**Values of minimum direct gap, ionisation energy and electron affinity in films that contain scandium**

This table covers 7 films that contain scandium. Their minimum direct gap, ionisation energy and electron affinity were obtained from calculations with LAK in VASP. The calculations start from structures that had already been relaxed with r2SCAN.

| crystal | crystal structure | film | minimum direct gap (eV) | ionisation energy (eV) | electron affinity (eV) |
|---|---|---|---|---|---|
| ScGaN2(11-20) | P3m1 | 6.7 Å | 2.34 | 4.63 | 2.35 |
| Sc3InN4(100) | I4/mmm | 4.5 Å | 1.66 | 4.12 | 2.46 |
| Sc2AlN3(001) | C2/m | 17.7 Å | 1.48 | 3.81 | 2.58 |
| ScTaO4(100) | I-4m2 | 3.9 Å | 5.29 | 7.69 | 2.84 |
| Sc4AlN5(010) | Immm | 8.9 Å | 0.99 | 3.89 | 2.90 |
| ScAl5N6(010) | C2/m | 13.2 Å | 1.38 | 4.85 | 3.47 |
| ScNiSb(110) | half-Heusler | 12.8 Å | 0.23 | 3.90 | 3.69 |

As the minimum direct gap increases, the electron affinity tends to decrease. One departure from the trend concerns ScTaO4(100) and Sc3InN4(100). The minimum direct gap is 5.29 eV for ScTaO4(100) and 1.66 eV for Sc3InN4(100), while the electron affinity is 2.84 eV and 2.46 eV respectively, so the electron affinity of ScTaO4(100) is larger. ScNiSb(110) shows the largest electron affinity in the table (3.69 eV), while ScGaN2(11-20) shows the smallest electron affinity (2.35 eV).